For 13 crystals that contain mercury, effective electron mass and minimum direct gap were calculated with PBE using CP2K. The results are given below. Structural relaxation was performed separately, with PBEsol.

```
crystal      structure  electron mass (mₑ)  minimum direct gap (eV)
BaHg2Si2Se7         Pc                0.29                    1.068
Ta2Hg2O7         Fd-3m                0.22                    1.282
HgP2          P4_32_12                0.19                    1.192
Zn5HgS6           P3m1                0.16                    1.000
MgHgW2O8            P2                1.67                    2.620
Zn6CdHgS8         P3m1                0.17                    0.912
HgPtO2          P2_1/c                1.33                    0.939
Rb2HgO2         I4/mmm                0.77                    2.198
TiHgO3            R-3c                0.43                    1.466
Zn3CdHgS5          R3m                0.13                    0.763
ZnCdHgS3          P3m1                0.08                    0.575
Mg3CdHgSe4S         Pm                0.11                    0.722
Hg2Pb2SeS3        P3m1                0.13                    0.343
```

On the whole, minimum direct gap follows effective electron mass. Entries with a larger effective electron mass mostly show a larger minimum direct gap. Compare HgPtO2 (effective electron mass 1.33 mₑ, minimum direct gap 0.939 eV) with Ta2Hg2O7 (effective electron mass 0.22 mₑ, minimum direct gap 1.282 eV). Here the crystal with the larger effective electron mass has the smaller minimum direct gap.